## Effective electron mass and minimum direct gap of crystals that contain zirconium

The table holds calculated effective electron mass and minimum direct gap of 11 crystals that contain zirconium. Method: PBE. Program: VASP.

```
crystal        structure  electron mass (mₑ)  minimum direct gap (eV)
Li4Zr2SiGeO10      P-4m2               1.066                    4.546
ZrO2            I4_1/amd               0.638                    4.106
ZrO2              P2_1/c               1.652                    3.678
SrLiLaZr3O9         P3m1               1.305                    3.449
Ba4Zr5PbO15         Cmmm               0.540                    3.372
Ba3ZrTiSnO9         Amm2               1.942                    2.699
ZrHf2GeO8           Amm2               0.743                    2.530
CaZrAl2O6         P4/mmm               0.620                    2.408
ZrSiSn2O8           C2/m               0.304                    2.147
ZrHfSi8C10            Cm               0.358                    0.773
ZrHfSe4           I4_1/a               0.262                    0.735
```

Li4Zr2SiGeO10 has the largest minimum direct gap in the table, 4.546 eV. The smallest minimum direct gap belongs to ZrHfSe4, with 0.735 eV. Crystals with a larger effective electron mass mostly have a larger minimum direct gap as well. Ba3ZrTiSnO9 and ZrO2 (I4_1/amd) break the trend. The effective electron mass is larger for Ba3ZrTiSnO9 (1.942 mₑ) than for ZrO2 (I4_1/amd) (0.638 mₑ). The minimum direct gap is smaller for Ba3ZrTiSnO9 (2.699 eV) than for ZrO2 (I4_1/amd) (4.106 eV). Of the crystals in the table, 3 contain hafnium. Mean minimum direct gap of this group: 1.346 eV. Mean minimum direct gap of the others: 3.301 eV.